For 8 zinc-doped crystals that contain selenium, distance to the site's neighbours and change in volume per atom were computed with VASP 6.6.1 at the rev-vdW-DF2 level and are collected below.

| crystal | crystal structure | defect | mean distance to neighbours (Å) | change in volume (%) |
|---|---|---|---|---|
| Ga2In2Se3S | P3m1 | Zn-doped, cell of 32 atoms | 2.4420 | -2.5 |
| GaIn3Se4 | P3m1 | Zn-doped, cell of 32 atoms | 2.5468 | -1.1 |
| GeBi4Se7 | P-3m1 | Zn-doped, cell of 36 atoms | 3.0403 | -1.9 |
| SnSe2 | CdI2 type | Zn-doped, cell of 27 atoms | 2.6855 | -4.3 |
| BiSbTe2Se | R3m | Zn-doped, cell of 35 atoms | 3.0941 | -0.9 |
| Al2TeSe | P3m1 | Zn-doped, cell of 32 atoms | 2.5300 | -1.5 |
| Mg2Al2Se5 | P-3m1 | Zn-doped, cell of 36 atoms | 2.4735 | -0.3 |
| GeSb2Te2Se2 | R3m | Zn-doped, cell of 28 atoms | 3.0045 | -1.3 |

The tabulated values show no consistent link between distance to the site's neighbours and change in volume per atom. Distances to the site's neighbours range from 2.4420 Å for Zn-doped Ga2In2Se3S to 3.0941 Å for Zn-doped BiSbTe2Se.